We start with 9 films with (11-20) faces. Their density of states near the Fermi level and work function were calculated with PBE in Quantum ESPRESSO, and the table shows the results. The structures themselves come from an earlier relaxation with PBEsol, not from the method used for the properties.

| crystal | crystal structure | film | DOS within 0.2 eV of the Fermi level (states/eV per atom) | work function (eV) |
|---|---|---|---|---|
| CrB2(11-20) | P6/mmm | 7.4 Å | 0.585 | 5.5 |
| AuPt(11-20) | WC type | 12.5 Å | 0.602 | 5.2 |
| MoP(11-20) | WC type | 4.8 Å | 0.397 | 4.7 |
| TaN(11-20) | WC type | 10.2 Å | 0.418 | 4.4 |
| TaNbC2(11-20) | P-6m2 | 7.4 Å | 0.518 | 4.1 |
| CaMgSi(11-20) | P-6m2 | 11.4 Å | 0.559 | 3.8 |
| LuMg(11-20) | – | 10 Å, Lu at the surface | 1.368 | 3.2 |
| NaMoSO(11-20) | R3m | 7.6 Å | 0.359 | 2.7 |
| SrLa(11-20) | WC type | 9.6 Å | 1.823 | 2.6 |

There is no obvious tendency connecting density of states near the Fermi level and work function in this table, so one cannot be used to guess the other. At one end of the range is SrLa(11-20), whose density of states near the Fermi level is highest in the table at 1.823 states/eV per atom, and at the other end is NaMoSO(11-20), whose density of states near the Fermi level is lowest, at 0.359 states/eV per atom.